The values in the table are the formation energy and volume per atom of 10 crystals that contain nitrogen, each calculated with MACE-MPA-0 in MACE.

| crystal | structure | formation energy (eV/atom) | volume per atom (Å³) |
|---|---|---|---|
| Nb2VN3 | Immm | -0.9318 | 10.254 |
| Al2In3As3N2 | Cm | -0.2961 | 20.152 |
| B4Sb2AsN | R3m | 0.5008 | 14.425 |
| ScTaN2 | P6_3/mmc | -1.7058 | 10.837 |
| Si2Ge3PbN8 | Pm | -0.1949 | 12.787 |
| Zr3Si3N8 | Imm2 | -1.0305 | 12.070 |
| TaNb2N3 | Immm | -0.9515 | 11.190 |
| Sc2AlN3 | C2/m | -1.6281 | 10.560 |
| Al2AsN | P3m1 | -0.6780 | 16.000 |
| TaNb2CN2 | Immm | -0.8193 | 11.114 |

Among these crystals, B4Sb2AsN had the highest formation energy, at 0.5008 eV/atom, and ScTaN2 the lowest, at -1.7058 eV/atom. Where the volume per atom was larger, the formation energy was usually higher too. A counterexample came from Al2In3As3N2 and B4Sb2AsN: with 20.152 Å³ the volume per atom of Al2In3As3N2 was larger than the 14.425 Å³ of B4Sb2AsN, but its formation energy of -0.2961 eV/atom was lower than 0.5008 eV/atom.